For 8 crystals that contain indium we calculated volume per atom and density with PBEsol, using the unnamed plane-wave code, and collected the results in the table. Mean atomic masses are listed for reference. They follow from the formula alone.

```
crystal,structure,volume per atom (Å³),density (g/cm³),mean atomic mass (u)
InCu2Au,P3m1,15.710,11.6,109.7
In2Ag9Sb,P2/m,18.041,10.1,110.2
In6Pd,P4/mmm,23.913,7.9,113.6
In4Se3S,Pm,24.966,6.1,91.0
Al5GaIn2Sb4As4,P1,27.703,4.6,76.3
In7SbAs6,R3m,29.089,5.6,98.2
Al2In4Sb5N,P3m1,29.304,5.4,94.7
AlGa3In2Sb6,P31m,30.578,5.4,99.7
```

Crystals with a larger volume per atom mostly have a lower density. Compare Al2In4Sb5N with Al5GaIn2Sb4As4. With 29.304 Å³, Al2In4Sb5N has a larger volume per atom than Al5GaIn2Sb4As4 (27.703 Å³), and still its density of 5.4 g/cm³ is higher than that of Al5GaIn2Sb4As4, which is 4.6 g/cm³. Al2In4Sb5N takes up more room per atom than Al5GaIn2Sb4As4, yet it is denser. Its atoms weigh 94.7 u on average, against 76.3 u for Al5GaIn2Sb4As4, and that accounts for the difference. A mean density of 5.1 g/cm³ holds for the 3 crystals that contain aluminium, compared with 8.3 g/cm³ for the others. InCu2Au tops the table in density with 11.6 g/cm³, while Al5GaIn2Sb4As4 comes last with 4.6 g/cm³.

Keep in mind that these calculations say nothing about whether every crystal here can actually be made. Some exist only on paper.